This table covers 7 single layers. For each it gives ionisation energy, band gap and electron affinity, as calculated with BLYP using Quantum ESPRESSO 7.5. The crystal structures used here were relaxed beforehand with PBE.

```
crystal	ionisation energy (eV)	band gap (eV)	electron affinity (eV)
BiSbTe3	5.00	0.85	4.2
Hf3TeS5	5.63	0.95	4.7
ZrSnS4	6.37	0.29	6.1
GeSnSe2S2	5.88	0.40	5.5
PtSnSe4	5.29	0.86	4.4
ZrPtSe4	4.96	0.24	4.7
Sn2Se3S	5.89	0.76	5.1
```

The ionisation energy is highest for ZrSnS4 (6.37 eV) and lowest for ZrPtSe4 (4.96 eV). Crystals with a higher ionisation energy mostly have a larger electron affinity too. Compare PtSnSe4 and ZrPtSe4. The ionisation energy is higher for PtSnSe4 (5.29 eV) than for ZrPtSe4 (4.96 eV). The electron affinity is smaller for PtSnSe4 (4.4 eV) than for ZrPtSe4 (4.7 eV). Of these crystals, 4 contain sulfur. Their mean ionisation energy is 5.94 eV, against 5.08 eV for the others.